## Mean nearest-neighbour distance and Poisson's ratio across a set of crystals of space group Amm2

Using MACE at the MACE-MPA-0 level, we computed the mean nearest-neighbour distance and Poisson's ratio of 8 crystals of space group Amm2. The table collects these results. Mind that the mean atomic mass was not calculated in the same sense as the other columns: it is fixed by the chemical formula.

<table>
<tr><th>crystal</th><th>mean nearest-neighbour distance (Å)</th><th>Poisson's ratio</th><th>mean atomic mass (u)</th></tr>
<tr><td>TiCrH</td><td>1.83</td><td>0.34</td><td>34</td></tr>
<tr><td>Mg2ZnCuO4</td><td>1.96</td><td>0.38</td><td>30</td></tr>
<tr><td>Al3BP3N</td><td>1.98</td><td>0.29</td><td>25</td></tr>
<tr><td>Ga12CoIr3</td><td>2.42</td><td>0.30</td><td>92</td></tr>
<tr><td>Ti3Ni5</td><td>2.49</td><td>0.35</td><td>55</td></tr>
<tr><td>PtWMoSi3</td><td>2.59</td><td>0.35</td><td>93</td></tr>
<tr><td>TiTaNb2Ru4</td><td>2.68</td><td>0.34</td><td>102</td></tr>
<tr><td>BaSrCu2Ge6</td><td>2.70</td><td>0.33</td><td>79</td></tr>
</table>

Of the crystals in the table, Mg2ZnCuO4 has the highest Poisson's ratio, 0.38, and Al3BP3N has the lowest, 0.29. Knowing the mean nearest-neighbour distance of a crystal here tells us little about its Poisson's ratio. Mg2ZnCuO4 (1.96 Å) and Al3BP3N (1.98 Å) are close in mean nearest-neighbour distance, yet they stand well apart in Poisson's ratio, at 0.38 and 0.29.